# Mean nearest-neighbour distance and density across crystals that contain indium

This entry covers 13 crystals that contain indium. Their mean nearest-neighbour distance and density come from GFN1-xTB calculations run in tblite.

```
crystal              mean nearest-neighbour distance (Å)  density (g/cm³)
YGa4InN6 (Cm)                                     1.9734            6.206
AlIn5B2P8 (Pm)                                    2.2874            4.134
AlIn3AsP3 (P3m1)                                  2.5117            4.417
InB3As4 (P-43m)                                   2.1716            5.654
In8SbAsP6 (Cm)                                    2.5939            4.902
GaInAs2 (Pmm2)                                    2.4957            5.546
Ga2In2SbAs3 (R3m)                                 2.5385            5.587
Ga2In2As3P (P3m1)                                 2.4912            5.238
Ga5In3As8 (Pm)                                    2.4709            5.492
GaInP2 (Pmmn)                                     2.6000            5.380
In4SbAs3 (P3m1)                                   2.6555            5.641
Al5GaIn2As8 (I-4m2)                               2.4255            4.724
AlGa3InAs5 (Imm2)                                 2.4699            5.060
```

Knowing the density of a crystal in this table tells you little about its mean nearest-neighbour distance. With a density of 5.654 g/cm³, InB3As4 is very close to In4SbAs3 at 5.641 g/cm³. In mean nearest-neighbour distance, however, the two are well apart, at 2.1716 Å and 2.6555 Å.

Calculations of this kind do not show whether all of these crystals can actually be made, and some of them exist only on paper.